# A table of minimum optical phonon frequency, elastic constant C11, Young's modulus and elastic constant C13 for crystals of space group P3m1

The table below lists the minimum optical phonon frequency, elastic constant C11, Young's modulus and elastic constant C13 of 14 crystals of space group P3m1, all calculated with PET-OMAD-S in UPET 0.3.1.

```
crystal     min. optical phonon at Γ (cm⁻¹)  C11 (GPa)  Young's modulus (GPa)  C13 (GPa)
Ge2SnPb3                                 16         52                     31         28
In6Sb2AsP3                               24         85                     59         33
Mg3CdTeS3                                32         73                     41         36
CdHg3TeS3                                17         68                     36         38
GaInSbN                                  52         98                     49         38
Al2Ga4P3N3                               50        181                    143         69
Al5InP3N3                                47        158                    119         75
Y3Sc2GaN6                                70        326                    238         90
Ga3AlN4                                 103        342                    264         92
VSi3C4                                   76        410                    309         98
NbWSi2C4                                 80        332                    108        148
Zr5HfCN5                                 82        416                    352        165
TaWMo3As5                                70        251                    242        168
ZrMoN2                                   83        422                    391        204
```

Where the minimum optical phonon frequency is higher, the elastic constant C11 is mostly higher too. Against this trend, Ga3AlN4 has a higher minimum optical phonon frequency than Zr5HfCN5 (103 cm⁻¹ and 82 cm⁻¹), but an elastic constant C11 that is lower, 342 GPa as opposed to 416 GPa. Averaged over the 3 crystals that contain carbon, the minimum optical phonon frequency is 79 cm⁻¹. For the remaining crystals the mean is 51 cm⁻¹.